### Calculated density of states near the Fermi level and minimum optical phonon frequency for crystals that contain mercury

This table records the calculated density of states near the Fermi level and minimum optical phonon frequency for 7 crystals that contain mercury. All calculations were done with PBEsol in VASP 6.6.1.

| crystal | DOS within 0.2 eV of the Fermi level (states/eV per atom) | min. optical phonon at Γ (cm⁻¹) |
|---|---|---|
| HgRu2Si (P4/mmm) | 1.1 | 92.55 |
| BaHg3 (Cu3Au type) | 0.9 | 15.81 |
| Ti3Hg (Pm-3n) | 0.8 | 93.48 |
| MgHgBi (half-Heusler) | 0.6 | 85.85 |
| AgHgS (Cmcm) | 0.4 | -45.43 |
| NaHgAs (P4/nmm) | 0.2 | -36.17 |
| MgHg3O4 (Cmmm) | 0.1 | -200.09 |

The density of states near the Fermi level ranged from 0.1 states/eV per atom for MgHg3O4 to 1.1 states/eV per atom for HgRu2Si, so these two crystals had the lowest and the highest density of states near the Fermi level in the set. Across the table, the minimum optical phonon frequency was generally higher for crystals whose density of states near the Fermi level was higher. HgRu2Si did not follow this tendency. Its density of states near the Fermi level was higher than that of Ti3Hg (1.1 states/eV per atom against 0.8 states/eV per atom), yet its minimum optical phonon frequency was lower, at 92.55 cm⁻¹ against 93.48 cm⁻¹. The phonon frequencies were tabulated with imaginary modes given a negative sign. Where one appeared, we concluded that the structure was not stable as it stood.